Here we turn to 11 films that contain tellurium, whose ionisation energy, band gap and electron affinity were calculated with PBEsol. All calculations were made in CP2K, and the table below sets out the results. All crystal structures were first relaxed with a different method, namely PBE, and then used in these calculations.

| crystal | crystal structure | film | ionisation energy (eV) | band gap (eV) | electron affinity (eV) |
|---|---|---|---|---|---|
| Al2TeC(11-20) | R3m | 5.5 Å | 4.361 | 0.2 | 4.210 |
| Sc2GeTe3Se(010) | Imm2 | 5.9 Å | 4.576 | 0.4 | 4.130 |
| CdPbTe2(10-10) | R-3m | 7.8 Å | 4.867 | 0.7 | 4.142 |
| Sc2GeTe4(100) | I-4m2 | 5.9 Å | 5.122 | 0.8 | 4.370 |
| HgCdTe2(11-20) | R3m | 4.7 Å | 5.184 | 1.6 | 3.609 |
| AlCuTe2(11-20) | R-3m | 8.0 Å | 5.187 | 1.8 | 3.364 |
| TeSe(100) | C2 | 16.5 Å | 5.348 | 0.5 | 4.811 |
| Cd5Te4Se(010) | R3m | 6.9 Å | 5.356 | 1.4 | 3.938 |
| CdHgTeS(11-20) | P3m1 | 4.5 Å | 5.454 | 1.9 | 3.569 |
| LiInTe2(110) | I-42d | 4.6 Å | 5.538 | 1.6 | 3.908 |
| Cd6Te5Se(10-10) | P31m | 6.9 Å | 5.548 | 1.7 | 3.874 |

The highest ionisation energy in the table belongs to Cd6Te5Se(10-10) (5.548 eV), the lowest to Al2TeC(11-20) (4.361 eV). A larger band gap mostly goes together with a higher ionisation energy in this table, although some crystals depart from this. Exceptions exist, and AlCuTe2(11-20) and LiInTe2(110) provide one. Although AlCuTe2(11-20) has the larger band gap of the two, 1.8 eV against 1.6 eV, its ionisation energy of 5.187 eV is lower than that of LiInTe2(110), 5.538 eV.